Table of films with (10-10) faces that contain tin with mean nearest-neighbour distance and work function

The following table holds mean nearest-neighbour distance and work function of 6 films with (10-10) faces that contain tin, as computed with LDA in CP2K 2026.2.

```
crystal,crystal structure,film,mean nearest-neighbour distance (Å),work function (eV)
Ni3Sn(10-10),P6_3/mmc,9.1 Å,2.44,4.65
CoSn(10-10),P6/mmm,15.1 Å,2.53,4.51
CdNiGeSn(10-10),–,"7 Å, Ge at the surface",2.47,4.40
CdNiSn2(10-10),–,"7 Å, Sn at the surface",2.57,4.38
GaCdNiSn(10-10),–,"7 Å, Ga at the surface",2.48,4.28
CdNiSnPb(10-10),–,"7 Å, Pb at the surface",2.59,4.21
```

We see a general tendency for a larger work function to go with a smaller mean nearest-neighbour distance. Compare CoSn(10-10) with CdNiGeSn(10-10): the work function of CoSn(10-10) is larger (4.51 eV against 4.40 eV), and still its mean nearest-neighbour distance is larger, at 2.53 Å against 2.47 Å. Among these crystals, Ni3Sn(10-10) shows the largest work function (4.65 eV), while CdNiSnPb(10-10) shows the smallest (4.21 eV).